Here are 9 crystals of space group Cm, and for each one we've got the band gap and effective electron mass, computed with PBE using VASP. The structures themselves were relaxed beforehand with PBEsol.

| crystal | band gap (eV) | electron mass (mₑ) |
|---|---|---|
| NbSb3O10 | 1.321 | 0.478 |
| Sc2GaIn2N5 | 1.714 | 0.205 |
| Zn2CdHgTe4 | 0.498 | 0.046 |
| Mg2CdHgTe4 | 1.046 | 0.107 |
| ScAl4GaN6 | 3.612 | 0.310 |
| TaAl2SbO8 | 2.922 | 0.570 |
| Al2Ga2Sb3As | 0.387 | 0.055 |
| ZnCd3HgTe5 | 0.482 | 0.045 |
| AlInS3 | 1.583 | 0.186 |

There's a general trend here: the larger the band gap, the larger the effective electron mass, more or less. It doesn't hold for Sc2GaIn2N5 compared with NbSb3O10. Its band gap is larger (1.714 eV against 1.321 eV), yet its effective electron mass, at 0.205 mₑ, is smaller than that of NbSb3O10, at 0.478 mₑ. Of all the crystals listed, ScAl4GaN6 comes out with the largest band gap, 3.612 eV, while Al2Ga2Sb3As has the smallest, 0.387 eV. If you split off the 3 crystals that contain cadmium, their average band gap is 0.675 eV, compared with 1.923 eV for the others.